**Crystals that contain selenium compared by band gap, formation energy and density**

For 10 crystals that contain selenium, the table gives the band gap, formation energy and density as calculated with AM05 in VASP. We take the mean atomic mass from the formula, so it does not depend on the calculations.

| crystal | structure | band gap (eV) | mean atomic mass (u) | formation energy (eV/atom) | density (g/cm³) |
|---|---|---|---|---|---|
| LiGaSeS | I2_12_12_1 | 2.62 | 47 | -0.9343 | 3.6 |
| VCu3SeS3 | R3m | 0.96 | 52 | -0.5523 | 4.4 |
| Ge2SeS | P4/mmm | 0.00 | 64 | -0.1831 | 5.2 |
| Y2Se3 | P-3m1 | 1.08 | 83 | -1.7419 | 5.3 |
| VCu3Se4 | P-43m | 0.83 | 70 | -0.4704 | 5.4 |
| Ba2MgWSe6 | Fm-3m | 0.00 | 96 | -1.0014 | 6.1 |
| NbBiSe4 | Cmmm | 0.00 | 103 | -0.3137 | 6.2 |
| Lu2MgSe4 | spinel | 1.41 | 99 | -1.6468 | 6.2 |
| GeBi2Te2Se2 | I-4m2 | 0.00 | 129 | -0.1095 | 7.0 |
| Hg5Se2S3 | I-4m2 | 0.00 | 126 | -0.1713 | 7.7 |

The band gap mostly decreases as the formation energy increases: a higher formation energy usually comes with a smaller band gap. VCu3Se4 departs from this trend: its formation energy is higher than that of Ba2MgWSe6 (-0.4704 eV/atom against -1.0014 eV/atom), yet its band gap is larger (0.83 eV against 0.00 eV). The formation energy ranges from -1.7419 eV/atom for Y2Se3 to -0.1095 eV/atom for GeBi2Te2Se2.